Below are 7 crystals of space group P4_2/mmc that contain oxygen, each with its mean nearest-neighbour distance and lattice parameter c as calculated with PET-OMat-S in UPET.

```
crystal     mean nearest-neighbour distance (Å)   c (Å)
AgO                                        2.16  5.6013
BaCaLuAsO6                                 2.09  8.0473
PtO                                        2.06  5.3279
PdO                                        2.05  5.3933
TaO2F                                      1.97  7.7686
CuO                                        1.95  5.1586
NiO                                        1.92  5.0754
```

AgO has the largest mean nearest-neighbour distance in the table, at 2.16 Å, and NiO the smallest, at 1.92 Å. The table shows a tendency for the lattice parameter c to increase along with the mean nearest-neighbour distance. The tendency does not hold between PtO and TaO2F: the mean nearest-neighbour distance is 2.06 Å for PtO and 1.97 Å for TaO2F, but the lattice parameter c is 5.3279 Å for PtO and 7.7686 Å for TaO2F, so PtO has the smaller lattice parameter c. In the series NiO 1.92 Å, PdO 2.05 Å, PtO 2.06 Å, one element moves down its group from entry to entry, and the mean nearest-neighbour distance increases every time.